Table of distance to the site's neighbours and change in volume per atom for antimony-doped crystals that contain tellurium

For 14 antimony-doped crystals that contain tellurium I give here the distance to the site's neighbours and change in volume per atom. The values come from my own calculations with MACE-MPA-0, run in MACE.

```
crystal	crystal structure	defect	mean distance to neighbours (Å)	change in volume (%)
CdTe	zinc blende	Sb-doped, cell of 32 atoms	2.80	-0.008
ZnCdTe2	R3m	Sb-doped, cell of 28 atoms	3.03	1.466
Cd5Hg2Te6Se	Imm2	Sb-doped, cell of 28 atoms	2.81	-0.152
Zn3TeSeS	P3m1	Sb-doped, cell of 36 atoms	2.59	0.975
Bi2Te	P-3m1	Sb-doped, cell of 36 atoms	3.35	-0.287
Cd4TeSe3	P4/mmm	Sb-doped, cell of 32 atoms	2.95	-0.355
PtTe	NiAs type	Sb-doped, cell of 32 atoms	3.01	2.063
GeSnTeSe	R3m	Sb-doped, cell of 28 atoms	2.78	-0.865
MgZn3Te4	Pmm2	Sb-doped, cell of 32 atoms	3.03	2.392
CdHgTeS	Pmm2	Sb-doped, cell of 32 atoms	2.86	1.060
Hg2TeS	R3m	Sb-doped, cell of 28 atoms	2.82	1.729
HgCdTe2	R3m	Sb-doped, cell of 28 atoms	2.81	-0.254
Cd3TeSe2	P3m1	Sb-doped, cell of 24 atoms	2.79	0.010
Ba2ZnTeO6	Fm-3m	Sb-doped, cell of 40 atoms	2.22	3.277
```

I find the largest distance to the site's neighbours for Sb-doped Bi2Te and the smallest for Sb-doped Ba2ZnTeO6, at 3.35 Å and 2.22 Å respectively. In this table the distance to the site's neighbours and the change in volume per atom show no clear relation. A near match in distance to the site's neighbours (2.78 Å for Sb-doped GeSnTeSe, 2.82 Å for Sb-doped Hg2TeS) does not bring a match in change in volume per atom, which is -0.865 % and 1.729 % respectively.